## Maximum atomic spin moment, distance to the site's neighbours and change in volume per atom for point defects in crystals that contain cobalt

Calculated values (PBE, VASP) of the maximum atomic spin moment, distance to the site's neighbours and change in volume per atom are tabulated for 9 point defects in crystals that contain cobalt.

| crystal | crystal structure | defect | max. spin moment of an atom (μB) | mean distance to neighbours (Å) | change in volume (%) |
|---|---|---|---|---|---|
| Co2Ni2SiGe | Pm | 25% Pt | 0.6 | 2.658 | 4.6 |
| Al2CoRh | P4/mmm | 25% Ni | 0.5 | 2.515 | 0.6 |
| Co | fcc | 12.5% Ni | 1.7 | 2.485 | 0.0 |
| Al2CoNi | P4/mmm | 12.5% Au | 0.6 | 2.615 | 2.4 |
| TaCo2 | cubic Laves | Nb-doped, cell of 24 atoms | 0.4 | 2.819 | 0.0 |
| NbCo2 | I4_1/amd | 25% Mn, −1% biaxial strain in the (001) plane | 1.7 | 2.368 | 1.1 |
| Ti4Al7Co | Pmmm | 14.3% Zn | 1.0 | 2.805 | -0.7 |
| TiCoO3 | R-3 | Hf-doped, cell of 40 atoms | 2.6 | 2.085 | 1.6 |
| Co3Sn2S2 | R-3m | 25% Sb | 0.6 | 2.748 | 0.3 |

Maximum atomic spin moment: maximum for Hf-doped TiCoO3 (2.6 μB), minimum for Nb-doped TaCo2 (0.4 μB). A tendency is seen for the maximum atomic spin moment to be smaller in crystals whose distance to the site's neighbours is larger. An exception is Ti4Al7Co with 14.3% Zn: its distance to the site's neighbours is larger than that of Al2CoRh with 25% Ni (2.805 Å against 2.515 Å), yet its maximum atomic spin moment is larger (1.0 μB against 0.5 μB).